# Table of volume per atom, band gap and density for crystals that contain scandium

The table lists 9 crystals that contain scandium with their volume per atom, band gap and density. All values were calculated with PBEsol in GPAW 26.7.0.

```
crystal       structure  volume per atom (Å³)  band gap (eV)  density (g/cm³)
Sc2TaVAl2As2         Pm                 16.68            0.0             6.54
Sc3Cd2AgSn3        Amm2                 21.68            0.0             7.01
ScNbInC           P-6m2                 16.32            0.0             6.73
ScGa3N4           Pm-3m                 10.06            0.0             6.40
ScZnInC2          P-4m2                 14.99            0.4             5.52
Sc2O3              R-3m                 21.45            2.1             2.14
ScAsO4         I4_1/amd                 11.59            3.7             4.39
Cs2NaScCl6        Fm-3m                 28.18            4.0             3.22
ScF3          ReO3 type                 16.25            6.2             2.60
```

The table shows a trend. When the band gap is larger, the density is mostly lower. Compare Cs2NaScCl6 and Sc2O3: band gap 4.0 eV and 2.1 eV, density 3.22 g/cm³ and 2.14 g/cm³. Here the crystal with the larger band gap has the higher density, against the trend. The density ranges from 2.14 g/cm³ for Sc2O3 to 7.01 g/cm³ for Sc3Cd2AgSn3.